## Ionisation energy and electron affinity for a set of films with (110) faces

Below are the ionisation energy and electron affinity of 13 films with (110) faces. All values come from RPBE calculations run in SIESTA. All structures come from an earlier relaxation with PBEsol.

```
crystal         crystal structure                   film  ionisation energy (eV)  electron affinity (eV)
CoMoSi(110)          half-Heusler                  7.8 Å                    4.39                    4.36
TiO2(110)                    C2/m                  7.1 Å                    7.10                    4.25
ReMoTe2S2(110)               Imm2                 10.0 Å                    4.45                    4.25
BN(110)               zinc blende                  8.9 Å                    6.53                    4.18
SiO2(110)                       –  9 Å, O at the surface                    7.59                    4.17
ScPO4(110)               I4_1/amd                  7.0 Å                    7.56                    3.45
Si3Ge2(110)                  C2/m        7.7 Å, H-capped                    4.76                    3.16
AlN(110)              zinc blende                  9.3 Å                    5.52                    2.76
CuBr(110)             zinc blende                  4.0 Å                    4.60                    2.50
ScN(110)                rock salt                  9.5 Å                    2.79                    2.36
YSc2N3(110)                I4/mmm                  4.6 Å                    2.46                    2.08
ZrHfO4(110)                I4_1/a                  5.4 Å                    4.96                    2.06
BaZnF4(110)                Cmc2_1                 12.1 Å                    5.92                    0.61
```

In this table, ionisation energy and electron affinity show no clear relation to each other. For electron affinity, the range runs from 0.61 eV for BaZnF4(110) up to 4.36 eV for CoMoSi(110).